Take 20 crystals of four elements. Their formation energy and volume per atom, as listed below, were obtained from rev-vdW-DF2 calculations in VASP. The mean atomic mass needs no calculation of this kind. You can read it off the formula.

```
crystal       structure  formation energy (eV/atom)  mean atomic mass (u)  volume per atom (Å³)
In2GeBi2Se7       P-3m1                     -0.3988                 106.1                  26.5
NbGe2SbTe5         P3m1                     -0.0884                 110.9                  28.1
GaGe2BiSe5         P3m1                     -0.3014                  91.0                  24.4
PdPtSe2S2           P-1                     -0.3006                  87.3                  21.1
BSbAsP              R3m                     -0.0104                  59.6                  18.7
Ti5TeSe8S          P3m1                     -1.1412                  68.7                  21.7
Ge2Sb4Te5Se3         Cm                     -0.1577                 107.7                  29.1
Cd4TeSeS2          Pmm2                     -0.3617                  90.0                  24.8
YAlB2N4           P-6m2                      0.3378                  24.2                  11.7
Ga2In2TeSe3        P3m1                     -0.4346                  91.7                  28.8
SnPbSeS            Amm2                     -0.5276                 109.2                  26.5
In2B2PN3          P-6m2                      1.8148                  40.5                  16.2
TaW2SnS8           P3m1                     -0.7668                  77.0                  19.3
MgPbSeS            Amm2                     -0.7508                  85.6                  24.8
Ti2Sn2Se7S         P3m1                     -0.7383                  76.5                  23.8
TiSn2Se4S2         P3m1                     -0.6422                  73.9                  23.7
HgSiPN            P-6m2                      1.1829                  68.4                  19.6
SnPbTeSe         Pmn2_1                     -0.3846                 133.1                  30.9
PtWTe2Se2            Pm                     -0.1553                 132.0                  23.9
NbW3Se3S5          P3m1                     -0.8627                  86.8                  19.2
```

The volume per atom and the mean atomic mass tend to move together. A larger volume per atom usually comes with a higher mean atomic mass. There can be exceptions. Ga2In2TeSe3 and PtWTe2Se2 break the pattern. The volume per atom of Ga2In2TeSe3 is larger: 28.8 Å³ against 23.9 Å³. But its mean atomic mass is lower: 91.7 u against 132.0 u. In the table, SnPbTeSe has the largest volume per atom. That value is 30.9 Å³. At the other end sits YAlB2N4, with 11.7 Å³.